# The density of states near the Fermi level and work function of films that contain indium

Using SIESTA with RPBE, the density of states near the Fermi level and work function were calculated for each of 6 films that contain indium, and the table records the results. The structures used here had first been relaxed with a different method, PBE.

| crystal | crystal structure | film | DOS within 0.2 eV of the Fermi level (states/eV per atom) | work function (eV) |
|---|---|---|---|---|
| InNi3(111) | Cu3Au type | 6.5 Å | 1.2 | 4.275 |
| InPb(11-20) | R-3m | 10.5 Å | 0.5 | 3.451 |
| Al3In(0001) | P6_3/mmc | 12.8 Å | 0.5 | 3.641 |
| InTe(001) | – | 9 Å, In at the surface | 0.4 | 4.386 |
| InCd2Te3(001) | – | 9 Å, Cd at the surface | 0.4 | 4.193 |
| Zn2InTe3(001) | – | 9 Å, Zn at the surface | 0.3 | 4.104 |

In this set, the work function ranged from 3.451 eV for InPb(11-20) to 4.386 eV for InTe(001). We found no clear connection between density of states near the Fermi level and work function among these crystals. For the 3 entries that contain tellurium, the mean work function came to 4.228 eV, whereas the other entries gave 3.789 eV.